Summary of computed net spin moments per atom for crystals that contain tantalum

The table lists the net spin moments per atom of 6 crystals that contain tantalum, calculated with LDA in GPAW. Prior to these calculations, the structures were relaxed with rev-vdW-DF2. The mean atomic mass in the table was obtained from the chemical formula and was not a result of the calculations.

| crystal | mean atomic mass (u) | net moment per atom (μB) |
|---|---|---|
| TaFeS4 (P-6m2) | 61 | 0.216 |
| TaFeTe4 (P-6m2) | 125 | 0.262 |
| TaCrTe4 (P-6m2) | 124 | 0.330 |
| TaNbCr2Se8 (Pm) | 84 | 0.404 |
| TaCrTe4 (P2/m) | 124 | 0.405 |
| TaCrSe4 (Pmn2_1) | 91 | 0.428 |

The net spin moment per atom was largest for TaCrSe4 (0.428 μB) and smallest for TaFeS4 (0.216 μB). No clear relation between the mean atomic mass and the net spin moment per atom was found in this table. For TaFeTe4 and TaCrTe4 (P2/m), the mean atomic mass was almost equal, 125 u versus 124 u, while the net spin moment per atom was 0.262 μB for TaFeTe4 and 0.405 μB for TaCrTe4 (P2/m).